Density and volume per atom across a set of crystals of three elements

We calculated the density and volume per atom of 16 crystals of three elements with PBE, running the calculations in VASP 6.6.1. The table gathers the results. The mean atomic mass was not calculated in the usual sense. You can get it from the formula alone.

| crystal | structure | mean atomic mass (u) | density (g/cm³) | volume per atom (Å³) |
|---|---|---|---|---|
| CuPd2F | I4/mmm | 74 | 7.901 | 15.5 |
| Tb3YPb | P3m1 | 155 | 7.821 | 32.8 |
| SnPb3O4 | I4mm | 101 | 7.690 | 21.7 |
| In3Mo3Te | P4/mmm | 109 | 7.345 | 24.5 |
| LiPb2O3 | P6/mmm | 78 | 6.891 | 18.9 |
| Zn2SnN2 | P-3m1 | 55 | 6.659 | 13.8 |
| Zn3BeTe4 | P1 | 89 | 5.318 | 27.9 |
| CoNi3Si8 | Pm-3m | 38 | 4.826 | 13.2 |
| MgCd3Se4 | P3m1 | 85 | 4.783 | 29.4 |
| CaPtCl4 | P6/mmm | 63 | 4.770 | 21.9 |
| Mg3SnO4 | Im-3m | 32 | 4.654 | 11.4 |
| InBS3 | R-3c | 44 | 4.514 | 16.3 |
| Al3Ga3N2 | P3m1 | 40 | 4.408 | 15.0 |
| Be3Se2O | P6_3/mmc | 33 | 4.227 | 13.2 |
| Sr3NbZn | Pm-3m | 84 | 3.505 | 39.9 |
| Si2NF2 | I4/mmm | 22 | 2.863 | 12.6 |

Scanning the density column, you will find the largest value for CuPd2F, at 7.901 g/cm³, and the smallest for Si2NF2, at 2.863 g/cm³. In this table, density and mean atomic mass tend to move in the same direction, with a higher density in most cases pairing with a higher mean atomic mass.

The trend breaks for CoNi3Si8 and Sr3NbZn: CoNi3Si8 has a higher density (4.826 g/cm³, against 3.505 g/cm³ for Sr3NbZn), but the mean atomic mass of CoNi3Si8 is lower, at 38 u against 84 u. The lower density of Sr3NbZn comes from how much room its atoms need. The volume per atom is 39.9 Å³ for Sr3NbZn against 13.2 Å³ for CoNi3Si8, and this outweighs the heavier atoms of Sr3NbZn. CuPd2F and Zn3BeTe4 break the trend as well: CuPd2F has the higher density (7.901 g/cm³ against 5.318 g/cm³), yet its mean atomic mass of 74 u is lower than the 89 u of Zn3BeTe4. Even with heavier atoms, Zn3BeTe4 ends up less dense than CuPd2F. The larger volume per atom explains this fully, since it is 27.9 Å³ for Zn3BeTe4 and 15.5 Å³ for CuPd2F.